**Computed formation energy, minimum direct gap and effective electron mass of crystals that contain silicon**

For 6 crystals that contain silicon, the formation energy, minimum direct gap and effective electron mass were computed with the unnamed code using r2SCAN. The values are collected in the table below. The column for mean atomic mass stands apart from the others, being derived from the formula rather than calculated.

```
crystal     structure  formation energy (eV/atom)  minimum direct gap (eV)  mean atomic mass (u)  electron mass (mₑ)
SiGe3Sn2N8         Cm                      −0.090                    1.612                  42.5                0.19
In2Si2O7        Fd-3m                      −2.401                    3.161                  36.2                0.31
Al2Ga2SiO8       C2/m                      −2.700                    4.462                  26.9                0.36
Si2SnCO8         Cmmm                      −1.512                    2.597                  26.2                0.38
Y2CdSiO6          R-3                      −2.998                    4.713                  41.4                0.48
Si2CO6           C222                      −2.237                    6.830                  18.2                0.54
```

- At the upper end of the formation energy values stands SiGe3Sn2N8 with −0.090 eV/atom. The lower end is held by Y2CdSiO6, with −2.998 eV/atom.
- Where the minimum direct gap is larger, the formation energy is usually lower.
- The tendency is not without exceptions. Thus Si2CO6 has a larger minimum direct gap than Al2Ga2SiO8 (6.830 eV against 4.462 eV), yet its formation energy is higher: −2.237 eV/atom compared with −2.700 eV/atom.

These results do not settle whether every crystal in the list can be made, and some of them have been described only on paper.